Using VASP 6.6.1 at the PBEsol level, I obtained the formation energy, band gap and effective electron mass of 8 crystals of three elements, as listed below. Unlike the other columns, the mean atomic mass comes from the formula and not from any calculation.

| crystal | structure | formation energy (eV/atom) | band gap (eV) | mean atomic mass (u) | electron mass (mₑ) |
|---|---|---|---|---|---|
| GdInO3 | P-3m1 | -2.5228 | 1.31 | 64 | 0.31 |
| CaSO4 | I4_1/a | -2.2842 | 6.09 | 23 | 1.14 |
| CaIn2Se4 | Aem2 | -0.8501 | 1.33 | 84 | 0.19 |
| Mg4CdS5 | P3m1 | -1.2594 | 2.12 | 37 | 0.29 |
| ZnCd3F8 | Cmmm | -2.1731 | 2.71 | 46 | 0.42 |
| TiSn3O8 | P3m1 | -1.7108 | 2.34 | 44 | 0.50 |
| Cd5Se2S3 | I-4m2 | -0.5907 | 0.72 | 82 | 0.08 |
| Rb6Br5Cl | C2/m | -1.8463 | 4.11 | 79 | 0.31 |

- The band gap is largest for CaSO4, with 6.09 eV, and smallest for Cd5Se2S3, with 0.72 eV.
- In most cases, the crystal with the larger effective electron mass also has the larger band gap.
- Not every pair follows this. For TiSn3O8 the effective electron mass is 0.50 mₑ and for Rb6Br5Cl it is 0.31 mₑ, so TiSn3O8 has the larger effective electron mass, yet the band gap of TiSn3O8, 2.34 eV, is smaller than that of Rb6Br5Cl, 4.11 eV.

With PBEsol, calculated band gaps usually come out smaller than measured values.